Calculated minimum optical phonon frequency, formation energy, maximum zone-centre phonon frequency without LO shift and bulk modulus of crystals that contain gallium

Listed below are 12 crystals that contain gallium with their minimum optical phonon frequency, formation energy, maximum zone-centre phonon frequency without LO shift and bulk modulus. All values were calculated with PBEsol, using VASP 6.6.1.

```
crystal       structure  min. optical phonon at Γ (cm⁻¹)  formation energy (eV/atom)  max. phonon at Γ, no LO shift (cm⁻¹)  bulk modulus (GPa)
GaB2PN2           I-4m2                            220.5                       −0.40                                 925.9                 214
NbGaO4             Cmmm                             45.0                       −2.41                                 797.2                 201
Ga2InSbN2          Imm2                             68.1                       −0.15                                 635.4                  93
YGa2InO6             R3                            131.9                       −2.27                                 620.6                 177
Ga4AsP3            Amm2                             65.7                       −0.38                                 356.1                  81
Ga2In3P5          I-4m2                             52.5                       −0.26                                 352.8                  73
Al2GaIn2Sb5         R3m                             26.1                       −0.08                                 316.0                  48
Ga4SbAs3           Amm2                             47.1                       −0.24                                 255.3                  64
Ga2CuPt          P4/mmm                             69.7                       −0.30                                 233.7                 148
GaIn3SbAs3         Pmm2                             39.6                       −0.16                                 228.7                  54
Ga2HgTe4            I-4                             42.2                       −0.26                                 215.6                  31
YGa3         Cu3Au type                             90.3                       −0.58                                 211.7                  76
```

A higher bulk modulus tends to go with a lower formation energy, though not in every case. Ga2InSbN2 and Ga2HgTe4 are an exception. The bulk modulus of Ga2InSbN2, 93 GPa, exceeds that of Ga2HgTe4, 31 GPa, yet the formation energy of Ga2InSbN2 is higher: −0.15 eV/atom against −0.26 eV/atom. Ga2CuPt and YGa3 give one more counter-example. With the higher bulk modulus of the two, 148 GPa against 76 GPa, Ga2CuPt still has the higher formation energy: −0.30 eV/atom against −0.58 eV/atom. The lowest formation energy is that of NbGaO4, −2.41 eV/atom. The highest is that of Al2GaIn2Sb5, −0.08 eV/atom.